The table below lists the density and maximum zone-centre phonon frequency without LO shift of 12 crystals of space group Pn-3m, all calculated with PBE in VASP 6.6.1.

\begin{tabular}{lrr}
\hline
crystal & density (g/cm³) & max. phonon at Γ, no LO shift (cm⁻¹) \\
\hline
Li2O & 1.366 & 734.85 \\
Na2O & 1.595 & 419.15 \\
Mg3P2 & 2.053 & 377.47 \\
In2S & 3.055 & 106.47 \\
Mg3As2 & 3.081 & 348.60 \\
Cu2S & 4.333 & 416.91 \\
Ag2S & 5.111 & 349.31 \\
Cu2O & 5.942 & 609.22 \\
In2O & 6.012 & 258.54 \\
Ag2O & 6.915 & 514.43 \\
Hg2O & 9.367 & 290.30 \\
Au2S & 9.377 & 383.01 \\
\hline
\end{tabular}

Looking at density alone, Au2S leads with 9.377 g/cm³, and Li2O trails with 1.366 g/cm³. No clear pattern links maximum zone-centre phonon frequency without LO shift and density among these crystals.